Listed are 6 rhenium-doped crystals that contain tungsten with their distance to the site's neighbours, change in volume per atom and substitution energy, as calculated in VASP 6.6.1 with r2SCAN.

```
crystal,crystal structure,defect,mean distance to neighbours (Å),change in volume (%),substitution energy (eV)
W2MoSi6,C222,"Re-doped, cell of 36 atoms",2.62,-0.1,1.3
Ir3W,P6_3/mmc,"Re-doped, cell of 24 atoms",2.73,-0.2,0.9
CoWP,Pnma,"Re-doped, cell of 24 atoms",2.74,-0.3,0.2
W,bcc,"Re-doped, cell of 32 atoms",2.74,-0.3,0.2
WMoSi3Ge,P4mm,"Re-doped, cell of 24 atoms",2.63,-0.4,0.6
HfW2,cubic Laves,"Re-doped, cell of 24 atoms",2.67,-0.5,-0.6
```

The highest substitution energy was found for Re-doped W2MoSi6, at 1.3 eV. The lowest substitution energy was that of Re-doped HfW2, at -0.6 eV. On the whole, a larger change in volume per atom went with a higher substitution energy in this table. Against this tendency, Re-doped CoWP had a larger change in volume per atom than Re-doped WMoSi3Ge (-0.3 % and -0.4 %) but a lower substitution energy (0.2 eV and 0.6 eV).

The defects are neutral, and their energies are for atoms exchanged with the pure elements.